This table holds calculated band gap, ionisation energy and electron affinity for 8 films with (010) faces. The method is rev-vdW-DF2, the program VASP 6.6.1. The crystal structures come from an earlier relaxation with PBEsol.

```
crystal            crystal structure    film  band gap (eV)  ionisation energy (eV)  electron affinity (eV)
HfTiO4(010)                 P2_12_12  10.1 Å           2.83                    7.00                     4.2
Ba2LaSbO6(010)                  C2/m   6.1 Å           1.59                    4.73                     3.1
Al4AsP3(010)                      Cm   7.8 Å           1.31                    5.83                     4.5
ScInN2(010)                     Pmmn   6.9 Å           1.26                    4.39                     3.1
Si2GeN4(010)                  P2_1/m   7.4 Å           1.04                    6.05                     5.0
Ge3TeSeS(010)                     Cm   7.9 Å           0.74                    5.00                     4.3
CdAs(010)                       Pbca   7.8 Å           0.62                    4.75                     4.1
Ge4Sn2Te3Se3(010)                 Cm   6.3 Å           0.51                    4.89                     4.4
```

As a rule, where the ionisation energy is higher, the electron affinity is larger too. Exceptions exist. For HfTiO4(010), the ionisation energy is 7.00 eV and the electron affinity 4.2 eV, for Al4AsP3(010) they are 5.83 eV and 4.5 eV, so the ionisation energy of HfTiO4(010) is higher while its electron affinity is smaller. The ionisation energy hardly differs between Ba2LaSbO6(010) (4.73 eV) and CdAs(010) (4.75 eV), while the electron affinity does (3.1 eV against 4.1 eV). The highest ionisation energy in the table belongs to HfTiO4(010), 7.00 eV, the lowest to ScInN2(010), 4.39 eV.